The elastic constant C11 and elastic constant C13 of 18 crystals of two elements were calculated with HSE06 by means of the unnamed code. The values are reported in the table below.

| crystal | C11 (GPa) | C13 (GPa) |
|---|---|---|
| WB (I4_1/amd) | 621 | 246 |
| InMo3 (P4/mmm) | 270 | 133 |
| Cr2Al (I4/mmm) | 419 | 126 |
| IrPb (NiAs type) | 189 | 117 |
| MgO (wurtzite) | 206 | 97 |
| WGe2 (I4/mmm) | 384 | 94 |
| CoGe2 (I4/mcm) | 321 | 90 |
| Al3Co2 (P-3m1) | 271 | 84 |
| TiAl (P4/mmm) | 229 | 82 |
| Al5Mo (R32) | 229 | 78 |
| NbGe2 (P6_222) | 307 | 73 |
| TiCu2 (P6/mmm) | 250 | 70 |
| In2Ni (P4/mmm) | 154 | 63 |
| In2Co (P4/mmm) | 185 | 60 |
| ZnS (R3m) | 124 | 43 |
| BaO (NiAs type) | 116 | 33 |
| ZnTe (R3m) | 82 | 25 |
| MgTe (R3m) | 56 | 25 |

Crystals with a higher elastic constant C11 tend to have a higher elastic constant C13 as well. An exception is provided by NbGe2 and IrPb. The elastic constant C11 is higher for NbGe2, at 307 GPa compared with 189 GPa, yet the elastic constant C13 of NbGe2 is lower, at 73 GPa compared with 117 GPa.